The maximum zone-centre phonon frequency without LO shift, minimum optical phonon frequency and mean nearest-neighbour distance of 6 crystals that contain tungsten were obtained from r2SCAN calculations performed with VASP 6.6.1 and are collected in the table.

```
crystal           max. phonon at Γ, no LO shift (cm⁻¹)  min. optical phonon at Γ (cm⁻¹)  mean nearest-neighbour distance (Å)
HfWH2O6 (R-3)                                   1315.3                          -1528.1                               1.5627
Ba2CdWO6 (Fm-3m)                                 845.9                            -82.3                               2.1683
Hf2WC3 (I4/mmm)                                  694.6                            118.8                               2.2210
Al3W (I4/mmm)                                    383.8                            193.3                               2.6925
TaAl6W (P4/mmm)                                  378.8                            108.7                               2.7020
WSn2 (P6_222)                                    213.6                             80.8                               2.9003
```

The mean nearest-neighbour distance ranges from 1.5627 Å for HfWH2O6 to 2.9003 Å for WSn2. The ordering by the mean nearest-neighbour distance is the exact reverse of the ordering by the maximum zone-centre phonon frequency without LO shift. Imaginary phonon frequencies are represented in the table by negative numbers. When at least one is found, the structure cannot be regarded as stable in this form.